Density, minimum optical phonon frequency, maximum zone-centre phonon frequency without LO shift and band gap for a set of crystals that contain lithium

For 13 crystals that contain lithium, the table gives the density, minimum optical phonon frequency, maximum zone-centre phonon frequency without LO shift and band gap as obtained from LDA calculations carried out with VASP 6.6.1.

| crystal | structure | density (g/cm³) | min. optical phonon at Γ (cm⁻¹) | max. phonon at Γ, no LO shift (cm⁻¹) | band gap (eV) |
|---|---|---|---|---|---|
| SrLi2GeS4 | I-42m | 3.186 | 105.7 | 402.45 | 1.876 |
| LiBS2 | P3m1 | 2.371 | 122.7 | 934.66 | 0.708 |
| Li2TeO3 | Cc | 4.471 | 68.3 | 714.70 | 2.621 |
| LiBiF4 | R-3m | 6.335 | -214.4 | 458.22 | 4.158 |
| Li3Sb | Fm-3m | 3.587 | 182.9 | 352.06 | 0.764 |
| LiPdSn2 | Heusler | 8.054 | 79.7 | 264.51 | 0.000 |
| Li3BrO | Pm-3m | 3.313 | 171.1 | 509.19 | 4.288 |
| Li3ICl2 | I4/mmm | 3.182 | -98.9 | 367.74 | 4.467 |
| LiPd2Ge | Heusler | 9.241 | 132.9 | 411.30 | 0.000 |
| Li3OF | Pm-3m | 1.993 | -192.7 | 812.59 | 4.952 |
| CaLiBi | half-Heusler | 4.844 | 176.8 | 244.31 | 1.438 |
| LiInO | P4/mmm | 6.019 | 80.5 | 375.51 | 0.000 |
| LiIn3 | Cu3Au type | 6.773 | 63.1 | 224.48 | 0.000 |

The density and the band gap run roughly against each other: a higher density usually comes with a smaller band gap. LiBiF4 and LiBS2 go against this trend. LiBiF4 has the higher density of the two (6.335 g/cm³ against 2.371 g/cm³), yet its band gap, 4.158 eV, is larger than that of LiBS2, 0.708 eV. With 3.186 g/cm³ and 3.182 g/cm³, SrLi2GeS4 and Li3ICl2 are close in density, yet their band gap is 1.876 eV and 4.467 eV respectively. Band gaps calculated with LDA are usually smaller than measured ones. In the table, imaginary phonon frequencies are listed as negative numbers. Where one appears, the structure cannot be considered stable in this form.